The following 13 crystals that contain arsenic are shown with band gaps. The calculations used WC and were run in GPAW 26.7.0. The geometries come from an earlier relaxation with r2SCAN. The mean atomic mass is fixed by the formula. It is not an output of the calculations.

| crystal | structure | band gap (eV) | mean atomic mass (u) |
|---|---|---|---|
| TaNb2AsO10 | Pm | 1.5 | 43.0 |
| Ga3SbAs2 | Cm | 0.0 | 80.1 |
| SrMg2AsP | P4mm | 1.6 | 48.4 |
| AlGa5Sb2As4 | P1 | 0.2 | 76.6 |
| In8As5P3 | Pm | 0.0 | 86.6 |
| Ga2In2Sb3As | Pm | 0.0 | 101.2 |
| SrHg2AsP | P4mm | 0.0 | 118.9 |
| Ga5In2As7 | Cm | 0.0 | 78.8 |
| GaAs | wurtzite | 0.4 | 72.3 |
| YAsO4 | I4_1/a | 4.0 | 38.0 |
| CdAg2HgAs2S6 | P1 | 1.3 | 72.6 |
| CuAsS | Pnma | 0.0 | 56.8 |
| BeSiAs2 | I-42d | 0.9 | 46.7 |

Crystals that contain gallium, 5 of them, have a mean band gap of 0.1 eV. The remaining ones have a mean of 1.2 eV. The band gap and the mean atomic mass tend to run opposite. A larger band gap usually comes with a lower mean atomic mass. Not every pair fits. For AlGa5Sb2As4 the band gap is 0.2 eV, for CuAsS it is 0.0 eV, so AlGa5Sb2As4 has the larger band gap. Its mean atomic mass, 76.6 u, is still higher than that of CuAsS, 56.8 u.

Measured band gaps are usually larger than those calculated with WC.